For 10 crystals that contain cobalt, the degree of spin polarisation near the Fermi level, elastic constant C12 and net spin moment per atom were obtained from PBEsol calculations carried out with the unnamed plane-wave code, and the results are collected in the following table.

| crystal | degree of spin polarisation (%) | C12 (GPa) | net moment per atom (μB) |
|---|---|---|---|
| TiAlCo2 (P4/mmm) | 23 | 102 | 0.2 |
| LiTiCo6C2 (P4/mmm) | 45 | 117 | 0.1 |
| GaCo3Ge2 (P6/mmm) | 40 | 127 | 0.1 |
| V2CoNi2Si4 (P3m1) | 53 | 145 | 0.2 |
| CoGe (CsCl type) | 47 | 154 | 0.4 |
| La2MnCoO6 (R-3) | 85 | 163 | 0.6 |
| AlCoCuRu (P4mm) | 38 | 182 | 0.4 |
| CoRu2Sn (Heusler) | 25 | 186 | 0.7 |
| MnCoRuSi (F-43m) | 98 | 204 | 1.0 |
| Fe4Co3Pt (Im-3m) | 71 | 214 | 2.1 |

As a rule, those crystals whose elastic constant C12 is higher also have a net spin moment per atom that is larger. Not every crystal fits. GaCo3Ge2 has a higher elastic constant C12 than TiAlCo2 (127 GPa against 102 GPa), but a smaller net spin moment per atom (0.1 μB against 0.2 μB).

For the 3 crystals that contain ruthenium, the elastic constant C12 averages 191 GPa. The other crystals have a mean value of 146 GPa. The elastic constant C12 ranges from 102 GPa for TiAlCo2 to 214 GPa for Fe4Co3Pt.